### Calculated surface energy and mean nearest-neighbour distance for films that contain oxygen

Calculations with rigid-ion Morse in LAMMPS 22 Jul 2025 supplied the surface energy and mean nearest-neighbour distance shown for the 12 films that contain oxygen in this table.

| crystal | crystal structure | film | surface energy (J/m²) | mean nearest-neighbour distance (Å) |
|---|---|---|---|---|
| ZrO2(010) | Pca2_1 | 5.1 Å | 2.708 | 2.05 |
| LiAlO2(11-20) | R-3m | 5.6 Å | 2.578 | 1.83 |
| Sc2O3(10-11) | R-3c | 8.8 Å | 2.122 | 2.04 |
| ScAlO3(11-20) | R-3 | 5.0 Å | 2.087 | 1.85 |
| SiGeO4(010) | P2_12_12 | 9.4 Å | 1.939 | 1.69 |
| GeO2(110) | rutile | 12.7 Å | 1.902 | 1.83 |
| CaAl2O4(010) | P2_1/m | 9.4 Å | 1.599 | 1.92 |
| TiGeO4(010) | Cmmm | 6.5 Å | 1.595 | 1.83 |
| MgZn2O3(11-20) | P3m1 | 8.0 Å | 1.281 | 1.93 |
| MgCoO2(100) | Pmn2_1 | 8.2 Å | 1.239 | 1.95 |
| Mg3Zn2O5(010) | Immm | 8.6 Å | 1.067 | 2.10 |
| MgSnO3(0001) | R-3 | 4.7 Å | 0.921 | 1.97 |

The mean nearest-neighbour distance and the surface energy show no clear relation in this table. No crystal here exceeds Mg3Zn2O5(010) in mean nearest-neighbour distance, and none falls below SiGeO4(010), whose value of 1.69 Å compares with 2.10 Å for Mg3Zn2O5(010).